**Sheets that contain tin: computed mean nearest-neighbour distance and band gap**

For 10 sheets that contain tin, the mean nearest-neighbour distance and band gap were computed with PBE in VASP. The table shows them.

```
crystal     mean nearest-neighbour distance (Å)  band gap (eV)
ReSnSe2S2                                  2.48           0.00
ReSnS4                                     2.44           0.00
SiSnSe2S2                                  2.45           0.17
Ge3SnSe4S4                                 2.52           0.31
ScSnSbTe4                                  3.02           0.62
SnBiSbS4                                   2.79           0.69
SnPbTeSe                                   2.87           0.69
ScSnSbSe4                                  2.82           0.87
ScSnSbS4                                   2.70           1.04
SnPb3O4                                    2.21           2.36
```

I see no clear link between the mean nearest-neighbour distance and the band gap here. The 6 crystals that contain sulfur have a mean band gap of 0.37 eV. For the others the mean is 1.14 eV.